Calculated values of minimum direct gaps for crystals of three elements

Using VASP 6.6.1 with PBE+D3, I obtained the minimum direct gaps of 8 crystals of three elements, listed in the table below. I took the geometries from a prior relaxation with r2SCAN. Unlike the other columns, the mean atomic mass was not calculated but obtained from the formula.

| crystal | structure | minimum direct gap (eV) | mean atomic mass (u) |
|---|---|---|---|
| CsCu2Br3 | Cmcm | 1.484 | 83.29 |
| CaMg2Sb2 | P-3m1 | 1.464 | 66.44 |
| Al4GaSb5 | Imm2 | 1.061 | 78.65 |
| Ca5ZnO6 | P-6m2 | 2.553 | 30.15 |
| SiGe5N8 | Pm | 2.578 | 35.95 |
| GaB2As3 | Imm2 | 0.845 | 52.68 |
| MgCdS2 | P3m1 | 1.986 | 50.21 |
| NaBF4 | Cmcm | 8.563 | 18.30 |

In general, the minimum direct gap is smaller where the mean atomic mass is higher, though not in every case. For CsCu2Br3 and GaB2As3, the trend is reversed: CsCu2Br3 has the higher mean atomic mass of the two (83.29 u and 52.68 u), but the minimum direct gap of CsCu2Br3 (1.484 eV) is larger than that of GaB2As3 (0.845 eV). The smallest minimum direct gap in this set is that of GaB2As3 (0.845 eV), and the largest is that of NaBF4 (8.563 eV).